### Results for crystals that contain ruthenium: volume per atom, shear modulus and formation energy

Here we report calculated volume per atom, shear modulus and formation energy for 10 crystals that contain ruthenium. All values come from PET-OMAD-S calculations run in UPET 0.3.1.

| crystal | volume per atom (Å³) | shear modulus (GPa) | formation energy (eV/atom) |
|---|---|---|---|
| Rh4Ru3 (C2/m) | 13.41 | 192.38 | 0.043 |
| CuRu3 (Pmm2) | 12.95 | 118.79 | 0.238 |
| Al4RuOs3 (Im-3m) | 13.34 | 108.36 | -0.415 |
| IrRuGe2 (Pmc2_1) | 14.69 | 82.73 | -0.313 |
| LaRu3SiGe (P6_3/mmc) | 16.76 | 74.65 | -0.519 |
| Ru2MoSi4Ge2 (Cm) | 13.99 | 74.27 | -0.370 |
| CuAgRu (I4mm) | 13.79 | 57.88 | 0.382 |
| GaAgPtRu (F-43m) | 14.62 | 47.12 | -0.001 |
| RuSb4 (P-1) | 25.12 | 43.98 | -0.046 |
| Li2RuSb2 (Cmcm) | 20.80 | 11.94 | -0.175 |

The shear modulus is highest for Rh4Ru3 (192.38 GPa) and lowest for Li2RuSb2 (11.94 GPa). The shear modulus and the volume per atom largely run against each other here: a higher shear modulus usually comes with a smaller volume per atom. IrRuGe2 and CuAgRu run against this pattern. IrRuGe2 has the higher shear modulus (82.73 GPa vs. 57.88 GPa), and still its volume per atom, 14.69 Å³, is larger than the 13.79 Å³ found for CuAgRu.